For 17 crystals that contain oxygen, the mean nearest-neighbour distance and density were calculated with CHGNet 0.3.0, using the chgnet package, and are collected in the table. Values of mean atomic mass are taken from the formula and were not calculated.

| crystal | mean nearest-neighbour distance (Å) | density (g/cm³) | mean atomic mass (u) |
|---|---|---|---|
| MgGa2O4 (spinel) | 2.0016 | 5.006 | 33 |
| Al2CuO4 (spinel) | 1.9340 | 4.449 | 26 |
| PbZrO3 (Amm2) | 2.1128 | 7.516 | 69 |
| HfV3O8 (C2/m) | 1.9212 | 5.849 | 38 |
| La2NiSnO6 (P4/mmm) | 2.1391 | 7.019 | 55 |
| Cu2O (Pn-3m) | 1.8540 | 6.054 | 48 |
| La2CdNiO6 (R-3) | 2.0337 | 7.006 | 54 |
| GaAgO2 (R-3m) | 2.0510 | 6.930 | 52 |
| TiTaO4 (R-3m) | 2.1014 | 8.089 | 49 |
| Ga2CuO4 (spinel) | 1.9984 | 5.919 | 38 |
| La2CoSnO6 (Fm-3m) | 2.1787 | 7.004 | 55 |
| La2TiZnO6 (R-3) | 2.0699 | 6.416 | 49 |
| MgTi2O4 (spinel) | 1.9941 | 3.948 | 26 |
| LaCoPO (P4/nmm) | 2.2858 | 6.133 | 61 |
| TaVCdO6 (Cm) | 1.8752 | 6.228 | 49 |
| SiO2 (I-42d) | 1.6242 | 2.099 | 20 |
| ZnNi2O4 (spinel) | 1.9799 | 5.676 | 35 |

At the top of the range in mean nearest-neighbour distance stands LaCoPO with 2.2858 Å. At the bottom stands SiO2 with 1.6242 Å. In general, the mean atomic mass is higher where the mean nearest-neighbour distance is larger. One exception is given by MgGa2O4 and TaVCdO6, with values of mean nearest-neighbour distance of 2.0016 Å and 1.8752 Å and values of mean atomic mass of 33 u and 49 u. Here the crystal with the larger mean nearest-neighbour distance, MgGa2O4, has the lower mean atomic mass. A further exception is given by MgTi2O4 and Cu2O: the mean nearest-neighbour distance of MgTi2O4 is larger (1.9941 Å against 1.8540 Å), yet its mean atomic mass is lower (26 u against 48 u).